The table below lists the minimum direct gap and ionisation energy of 9 sheets that contain chlorine, calculated with PBE+D3(BJ) in GPAW.

| crystal | form | minimum direct gap (eV) | ionisation energy (eV) |
|---|---|---|---|
| In2NCl | 2 layers | 1.0 | 5.79 |
| NaNbCl6 | 2 layers | 2.3 | 7.64 |
| ZrHf3N4Cl4 | 2 layers | 2.4 | 6.57 |
| Bi2BrClO2 | 2 layers | 2.4 | 7.21 |
| CdBiClO2 | 2 layers | 3.0 | 7.07 |
| MgCdBr2Cl2 | single layer | 3.7 | 7.27 |
| ZnCdCl4 | 3 layers | 3.8 | 7.83 |
| YScCl6 | single layer | 4.2 | 8.23 |
| AlClO | 2 layers | 6.1 | 7.86 |

There is a general tendency for the ionisation energy to be higher in crystals whose minimum direct gap is larger. Comparing CdBiClO2 with NaNbCl6 gives a counterexample. The minimum direct gap is larger for CdBiClO2 (3.0 eV against 2.3 eV), while the ionisation energy is lower (7.07 eV against 7.64 eV).